# Degree of spin polarisation near the Fermi level, density of states near the Fermi level, volume per atom and density of crystals of space group P-3m1

For 10 crystals of space group P-3m1, the table gives the degree of spin polarisation near the Fermi level, density of states near the Fermi level, volume per atom and density as calculated with PBE in GPAW 26.7.0.

| crystal | degree of spin polarisation (%) | DOS within 0.2 eV of the Fermi level (states/eV per atom) | volume per atom (Å³) | density (g/cm³) |
|---|---|---|---|---|
| Mn3CdTe4 | 10.45 | 0.59 | 24.50 | 6.7 |
| MnCrSe2 | 7.21 | 0.52 | 18.43 | 6.0 |
| NaVS2 | 100.00 | 1.08 | 18.34 | 3.1 |
| NbMnAs2 | 25.40 | 0.76 | 16.88 | 7.3 |
| MnCrAs2 | 11.94 | 0.63 | 16.07 | 6.6 |
| LiVS2 | 97.48 | 0.94 | 15.94 | 3.2 |
| TiCrS2 | 13.32 | 0.81 | 14.81 | 4.6 |
| CoPd | 58.38 | 0.85 | 13.38 | 10.3 |
| FeNi2Pt | 66.35 | 1.17 | 12.66 | 12.1 |
| FeCo2 | 63.45 | 0.97 | 11.30 | 8.5 |

On the whole, the degree of spin polarisation near the Fermi level is higher where the density of states near the Fermi level is higher. TiCrS2 goes against this tendency. Its density of states near the Fermi level is higher than that of NbMnAs2 (0.81 states/eV per atom against 0.76 states/eV per atom), yet its degree of spin polarisation near the Fermi level, 13.32 %, is lower than the 25.40 % of NbMnAs2.

Splitting the table, the 4 crystals that contain manganese give a mean degree of spin polarisation near the Fermi level of 13.75 % and the remaining ones 66.50 %. NaVS2 has the highest degree of spin polarisation near the Fermi level in the table, 100.00 %, and MnCrSe2 the lowest, 7.21 %.